# Band gap, formation energy and volume per atom of crystals of space group Cm that contain selenium

The table below gives the band gap, formation energy and volume per atom of 10 crystals of space group Cm that contain selenium. I calculated all values with PBEsol in the unnamed code.

```
crystal         band gap (eV)  formation energy (eV/atom)  volume per atom (Å³)
MnCdTeSe                 0.39                      −0.269                 28.61
InGe2Sb3Te4Se4           0.00                      −0.109                 28.12
Hg2SeS                   0.00                      −0.195                 27.06
Cd4Sn2Te3Se3             0.00                      −0.367                 25.94
ZnAg2SnSe3S              0.00                      −0.321                 24.71
ZnAu2SnSe3S              0.00                      −0.211                 24.42
Cd2Cu4Si2TeSe7           0.00                      −0.241                 22.87
ZnCu2SnSe3S              0.00                      −0.393                 21.79
Zn3SeS2                  1.67                      −0.769                 20.22
BeCu2SiSeS3              1.17                      −0.570                 16.98
```

- Where one crystal has a higher formation energy than another, its volume per atom is in most cases larger too.
- The tendency does not hold for Cd2Cu4Si2TeSe7 and Cd4Sn2Te3Se3. The formation energy is −0.241 eV/atom for Cd2Cu4Si2TeSe7 and −0.367 eV/atom for Cd4Sn2Te3Se3, so it is higher for Cd2Cu4Si2TeSe7, whereas the volume per atom of Cd2Cu4Si2TeSe7 (22.87 Å³) is smaller than that of Cd4Sn2Te3Se3 (25.94 Å³).
- Of the crystals in the table, MnCdTeSe has the largest volume per atom (28.61 Å³) and BeCu2SiSeS3 the smallest (16.98 Å³).

Band gaps calculated with PBEsol are usually smaller than measured ones.